# Crystals of space group Pmmm with their calculated density of states near the Fermi level, net spin moment per atom and Fermi velocity

Below are 10 crystals of space group Pmmm with their density of states near the Fermi level, net spin moment per atom and Fermi velocity. The values come from PW91 calculations run in FLEUR MaX-R8.1. The structures come from an earlier relaxation with PBE. The mean atomic mass is taken from the formula of each crystal. It is not a result of the calculations.

| crystal | DOS within 0.2 eV of the Fermi level (states/eV per atom) | net moment per atom (μB) | mean atomic mass (u) | mean Fermi velocity (×10⁵ m/s) |
|---|---|---|---|---|
| MnFeCoNi | 0.96 | 2.2 | 57 | 2.43 |
| CoNiPdRu | 1.37 | 1.0 | 81 | 2.60 |
| MnCoNiPd | 1.08 | 1.5 | 70 | 2.77 |
| LiMnFeNi | 0.75 | 1.7 | 44 | 2.98 |
| FeNiPdPt | 0.85 | 1.2 | 104 | 3.01 |
| MnFeNiPd | 1.05 | 1.9 | 69 | 3.09 |
| MnFeNiCu | 0.92 | 1.6 | 58 | 3.17 |
| FeCoNiPt | 0.69 | 1.4 | 92 | 3.44 |
| FeCoNiPd | 0.72 | 1.4 | 70 | 3.46 |
| MnZnPd2 | 0.31 | 1.1 | 83 | 6.30 |

As a rule here, the net spin moment per atom is smaller in crystals whose mean atomic mass is higher. FeNiPdPt and CoNiPdRu go against this. Although FeNiPdPt has the higher mean atomic mass of the two (104 u and 81 u), its net spin moment per atom of 1.2 μB is larger than the 1.0 μB of CoNiPdRu. MnFeCoNi has the largest net spin moment per atom in the table, 2.2 μB. The smallest net spin moment per atom belongs to CoNiPdRu, at 1.0 μB.